**Minimum direct gaps in crystals of space group P2_1**

I ran LAK calculations in VASP for 9 crystals of space group P2_1, and the table collects the resulting minimum direct gaps. Before these calculations, I had relaxed the crystal structures with PBE. The mean atomic mass is not a result of the calculations. I read it off the formula.

```
crystal    minimum direct gap (eV)  mean atomic mass (u)
MgI2O6                         4.0                    42
ZrTiSe4                        0.7                    76
ZrTiO4                         3.2                    34
SnSiO4                         3.1                    35
ZrTiS4                         1.0                    45
Al2GaSbN2                      1.6                    46
SiGeO4                         4.7                    27
Ru2Sb2TeS                      1.1                   101
ScTaO4                         3.8                    48
```

I see a general tendency for the minimum direct gap to be smaller when the mean atomic mass is higher. It is a tendency, not a law. The tendency does not hold for MgI2O6 compared with ZrTiO4. Although the mean atomic mass of MgI2O6 is higher (42 u against 34 u), its minimum direct gap, 4.0 eV, is larger than the 3.2 eV of ZrTiO4. I found another exception in ScTaO4 and SnSiO4. Although ScTaO4 has the higher mean atomic mass of the two, 48 u versus 35 u, its minimum direct gap is larger: 3.8 eV against 3.1 eV for SnSiO4.